The table lists the net spin moment per atom, work function and surface energy of 6 films with (100) faces, all calculated with LDA in VASP.

```
crystal,crystal structure,film,net moment per atom (μB),work function (eV),surface energy (J/m²)
Co3Pd4(100),C2/m,15.7 Å,1.0,5.131,2.180
CoRh(100),Pmmn,6.5 Å,1.0,4.891,3.047
Ni2Pt(100),I4/mmm,5.3 Å,0.6,5.482,2.546
Ni5Pd2(100),C2/m,4.2 Å,0.6,5.176,2.471
CuRhF8(100),Imm2,6.2 Å,0.2,8.902,0.993
TiVO4(100),Cmmm,6.4 Å,0.1,5.738,0.594
```

- We find the highest surface energy for CoRh(100), at 3.047 J/m², and the lowest surface energy for TiVO4(100), at 0.594 J/m².
- The surface energy and the net spin moment per atom mostly go up together in this table.
- The tendency fails for Ni2Pt(100) against Co3Pd4(100): the surface energy of Ni2Pt(100) is higher (2.546 J/m² versus 2.180 J/m²), and still its net spin moment per atom is smaller (0.6 μB versus 1.0 μB).